**Table of formation energies for crystals of space group C2/m**

With GPAW 26.7.0, the formation energies were computed at the PBEsol level for 17 crystals of space group C2/m, which are collected in the following table. Unlike the other columns, the mean atomic mass is determined by the composition alone and does not come from the calculations.

\begin{tabular}{lrr}
\hline
crystal & mean atomic mass (u) & formation energy (eV/atom) \\
\hline
BiSb6 & 134 & 0.03 \\
MgHgTe10 & 125 & -0.03 \\
Fe3Ni2 & 57 & 0.03 \\
Ba2LaSbO6 & 63 & -2.68 \\
Pt6WMo2 & 172 & -0.38 \\
GaIn2Sb2As & 103 & -0.01 \\
SiGe3O8 & 31 & -1.99 \\
SiC & 20 & 0.43 \\
K2NaN9 & 19 & -0.19 \\
Cu5AuSn6 & 102 & -0.10 \\
SrCa2Te3 & 92 & -1.67 \\
Bi4SbIO4 & 115 & -0.90 \\
ZrWN2O2 & 56 & -1.73 \\
Li2TaVGa2S8 & 46 & -0.92 \\
Sr2MgB2Se6 & 63 & -0.93 \\
AlNi & 43 & -0.44 \\
Nb2W5 & 158 & -0.07 \\
\hline
\end{tabular}

- Among the listed crystals, the formation energy of SiC is highest and that of Ba2LaSbO6 is lowest, with 0.43 eV/atom and -2.68 eV/atom respectively.
- Within this set of crystals, the mean atomic mass cannot be inferred from the formation energy, since no clear connection between the two is present.
- A mean formation energy of -1.82 eV/atom is obtained for the 4 crystals that contain oxygen, compared with -0.33 eV/atom for the others.